Here we look at 8 crystals that contain oxygen. Their longitudinal speed of sound, Debye temperature, elastic constant C12 and formation energy were calculated with SevenNet-0 in SevenNet 0.13.0 and are given in the table.

| crystal | structure | longitudinal speed of sound (km/s) | elastic Debye temperature (K) | C12 (GPa) | formation energy (eV/atom) |
|---|---|---|---|---|---|
| HfO2 | I4_1/amd | 5.397 | 335.68 | 93.2 | -3.59 |
| KLaHf2O6 | P4/mmm | 6.184 | 471.13 | 78.6 | -3.33 |
| CaTiO2F2 | R3m | 6.584 | 409.34 | 136.5 | -3.24 |
| KSrNb2O6 | P4/mmm | 7.470 | 568.44 | 141.5 | -2.67 |
| LiTi2InO6 | R3 | 6.466 | 514.66 | 103.8 | -2.59 |
| Sr3ZrRuO7 | I4mm | 6.159 | 450.19 | 56.6 | -2.55 |
| Ca2AuBrO2 | R-3m | 4.055 | 244.59 | 40.8 | -2.08 |
| Zn2CuO3 | P3m1 | 5.484 | 332.38 | 121.4 | -1.11 |

Of the crystals in the table, KSrNb2O6 has the highest elastic constant C12, at 141.5 GPa, and Ca2AuBrO2 has the lowest elastic constant C12, at 40.8 GPa. As a rule of thumb for this table, the elastic constant C12 is higher in crystals whose longitudinal speed of sound is higher. KLaHf2O6 and Zn2CuO3 go against this. Although KLaHf2O6 has the higher longitudinal speed of sound of the two, 6.184 km/s against 5.484 km/s, its elastic constant C12 is lower, 78.6 GPa against 121.4 GPa. We find a further case in Sr3ZrRuO7 and HfO2. With 6.159 km/s, the longitudinal speed of sound of Sr3ZrRuO7 is higher than the 5.397 km/s of HfO2, yet the elastic constant C12 of Sr3ZrRuO7, 56.6 GPa, is lower than that of HfO2, 93.2 GPa.